Computed values for crystals that contain lead: band gaps

The table below lists the calculated band gaps of 10 crystals that contain lead, obtained with LDA in ABINIT 10.8.3. Before these calculations, all structures were relaxed with PBEsol. The mean atomic mass in the table requires no calculation, since it follows from the formula.

| crystal | structure | mean atomic mass (u) | band gap (eV) |
|---|---|---|---|
| BaHf2PbO6 | P4/mmm | 79.8 | 3.35 |
| BaZr2PbO6 | Pmm2 | 62.3 | 3.31 |
| CaZr2PbO6 | Pmm2 | 52.6 | 3.27 |
| PbZrO3 | Amm2 | 69.3 | 2.59 |
| HfTiPb2O6 | P4mm | 73.7 | 2.42 |
| PbZrO3 | cubic perovskite | 69.3 | 2.32 |
| HfTiPb2O6 | P4/mmm | 73.7 | 1.64 |
| CsPbBr3 | I4/mcm | 116.0 | 1.60 |
| SnPbO3 | cubic perovskite | 74.8 | 1.24 |
| Sr2TiPbO6 | P4mm | 52.6 | 0.73 |

The mean atomic mass does not follow the band gap in any clear way across this set. The mean band gap is 2.87 eV among the 4 crystals that contain zirconium and 1.83 eV among the rest. The largest band gap in the table belongs to BaHf2PbO6 (3.35 eV), and the smallest to Sr2TiPbO6 (0.73 eV).

It is common for LDA to underestimate band gaps compared with measurement.